## Elastic constant C13, elastic constant C12, Young's modulus and density across a set of crystals that contain lanthanum

For 12 crystals that contain lanthanum, the table gives elastic constant C13, elastic constant C12, Young's modulus and density as calculated with SevenNet-l3i5 in SevenNet 0.13.0.

| crystal | structure | C13 (GPa) | C12 (GPa) | Young's modulus (GPa) | density (g/cm³) |
|---|---|---|---|---|---|
| LaTaSi2O8 | I-4m2 | 118.6 | 50 | 164.56 | 5.795 |
| LaSiGe | I-4m2 | 57.0 | 53 | 45.79 | 5.746 |
| LaLuSO2 | P3m1 | 20.6 | 64 | 49.44 | 5.823 |
| LaAl2B | P6_222 | 52.6 | 72 | 48.70 | 4.540 |
| KLaHf2O6 | P4/mmm | 97.6 | 72 | 224.84 | 7.466 |
| NaLaTi2O6 | P4/mmm | 122.1 | 92 | 222.42 | 4.911 |
| La2ScAlO6 | P4/mmm | 108.7 | 109 | 242.85 | 6.018 |
| LaRu3Pb2 | P6/mmm | 107.0 | 115 | 74.76 | 11.019 |
| La2O3 | P-3m1 | 76.3 | 116 | 87.24 | 6.516 |
| La2ScAlO6 | R-3 | 96.2 | 134 | 194.90 | 5.998 |
| LaScTiAlO6 | R3 | 98.2 | 142 | 170.87 | 5.053 |
| LaScAl2O6 | P4/mmm | 132.3 | 169 | 240.13 | 5.356 |

With 11.019 g/cm³, LaRu3Pb2 has the highest density in the table, while LaAl2B has the lowest, 4.540 g/cm³. Across the table, the Young's modulus and the density vary without a clear connection.

Not all of these crystals are known to exist outside calculations. Results of this kind do not show which ones can be made.